### Calculated density of states near the Fermi level, outward shift of the neighbours and defect formation energy of point defects in crystals that contain sulfur

Below, 11 point defects in crystals that contain sulfur are listed together with their density of states near the Fermi level, outward shift of the neighbours and defect formation energy, which were obtained from PBEsol calculations in the unnamed plane-wave code.

```
crystal	crystal structure	defect	DOS within 0.4 eV of the Fermi level (states/eV per atom)	mean outward shift of neighbours (Å)	defect formation energy (eV)
Y2CS	R-3m	C vacancy, cell of 27 atoms	0.2	0.13	0.50
MnCdSeS	R3m	S vacancy, cell of 31 atoms	0.3	-0.15	2.58
TaWMoS6	–	S vacancy (next to 1 Mo and 2 Ta), sheet, cell of 26 atoms	0.4	-0.02	3.14
Cr2CuS4	spinel	Cu vacancy, cell of 27 atoms	0.4	-0.08	1.20
BaMo6S8	R-3	Mo vacancy, cell of 29 atoms	0.5	-0.04	2.70
Ni3S4	Fd-3m	S-on-Ni antisite (4-fold site), cell of 28 atoms	0.5	0.18	1.55
LaS	rock salt	S vacancy, cell of 31 atoms	0.6	0.04	4.94
FeCu2Se2S	P3m1	Se vacancy (site 2 of 4), cell of 35 atoms	0.6	-0.67	1.15
NbS2	–	Nb vacancy, sheet, cell of 35 atoms	0.7	0.15	3.16
GdS	rock salt	Gd vacancy, cell of 31 atoms	0.9	-0.01	2.29
NdS	rock salt	Nd vacancy, cell of 31 atoms	3.0	0.01	-1.06
```

In this set, the defect formation energy and the outward shift of the neighbours appear to be unrelated. For the S vacancy in LaS a defect formation energy of 4.94 eV was obtained, the highest in the set, and for the Nd vacancy in NdS one of -1.06 eV, the lowest.